Computed minimum direct gap and ionisation energy in films that contain tellurium

We calculated the minimum direct gap and ionisation energy of 10 films that contain tellurium with PBEsol in CP2K and give the results in the table. These values rest on structures relaxed earlier with PBE.

```
crystal,crystal structure,film,minimum direct gap (eV),ionisation energy (eV)
Sc2GeTe3Se(010),Imm2,8.8 Å,0.651,4.477
HgCdTe2(11-20),R3m,4.7 Å,1.576,5.184
Sc2GeTe4(100),I-4m2,8.9 Å,0.659,4.932
CdPbTe2(10-10),R-3m,5.2 Å,0.646,4.631
CdHgTeS(11-20),P3m1,6.7 Å,1.310,5.415
Cd5Te4Se(010),R3m,6.9 Å,1.419,5.356
TeSe(100),C2,16.5 Å,0.719,5.348
AlCuTe2(11-20),R-3m,4.0 Å,1.944,5.220
Cd6Te5Se(10-10),P31m,6.9 Å,1.674,5.548
LiInTe2(110),I-42d,6.9 Å,1.603,5.435
```

No crystal here has an ionisation energy above that of Cd6Te5Se(10-10), which is 5.548 eV, and none has one below that of Sc2GeTe3Se(010), which is 4.477 eV. As a tendency, the crystals with the higher ionisation energies are also those with the larger minimum direct gaps, with some exceptions.

CdHgTeS(11-20) and AlCuTe2(11-20) go the other way. Although the ionisation energy of CdHgTeS(11-20) is higher (5.415 eV versus 5.220 eV), its minimum direct gap of 1.310 eV is smaller than the 1.944 eV found for AlCuTe2(11-20). The tendency also breaks for TeSe(100) and HgCdTe2(11-20). The ionisation energy is higher for TeSe(100) (5.348 eV) than for HgCdTe2(11-20) (5.184 eV), yet the minimum direct gap is smaller for TeSe(100) (0.719 eV) than for HgCdTe2(11-20) (1.576 eV). The ionisation energy is almost equal for Cd5Te4Se(010) (5.356 eV) and TeSe(100) (5.348 eV), but the minimum direct gap is 1.419 eV for the first and 0.719 eV for the second.